For 6 crystals of space group P-43m that contain nitrogen, the table gives the formation energy, volume per atom and band gap as obtained from LDA calculations carried out with GPAW. The mean atomic mass is simply obtained from the formula, whereas the other values come from the calculations.

```
crystal,formation energy (eV/atom),mean atomic mass (u),volume per atom (Å³),band gap (eV)
In3BN4,-0.23,51,12.003,0.000
In4SbN3,0.17,78,18.672,0.000
Au4BrN,0.58,147,21.879,1.022
ScB3N4,-0.97,17,7.508,2.803
InB3N4,-0.52,25,7.772,3.450
AlB3N4,-1.29,14,6.819,3.486
```

Every crystal keeps its place whether the table is sorted by formation energy or by volume per atom. Of the crystals listed, Au4BrN has the largest volume per atom, 21.879 Å³, and AlB3N4 the smallest, 6.819 Å³.

We should keep in mind that volumes from LDA tend to be slightly smaller than measured, which makes the densities slightly too high.